Calculated density, band gap and effective electron mass for crystals that contain arsenic

Calculated quantities: density, band gap and effective electron mass. Set: 8 crystals that contain arsenic. Method: LDA. Program: CP2K 2026.2.

```
crystal,structure,density (g/cm³),band gap (eV),electron mass (mₑ)
Al2GaAsP2,P3m1,3.49,1.3,0.33
MgSiAs2,I-42d,3.66,1.4,0.33
Al3Ga5As5P3,P3m1,4.37,0.9,0.10
Al2GaB2As5,Imm2,4.70,0.3,0.36
AlB2As3,I-4m2,4.73,0.6,0.34
SbAsI6,R3,5.38,1.8,0.42
AsI3,R-3,5.39,1.9,0.42
Sc2SbAsTe2Se4,Pm,5.78,0.3,0.48
```

On the whole, effective electron mass follows density. Entries with a higher density mostly show a larger effective electron mass. Al3Ga5As5P3 and Al2GaAsP2 deviate from this tendency. Al3Ga5As5P3 has the higher density of the two (4.37 g/cm³ against 3.49 g/cm³), yet its effective electron mass is smaller than that of Al2GaAsP2 (0.10 mₑ against 0.33 mₑ).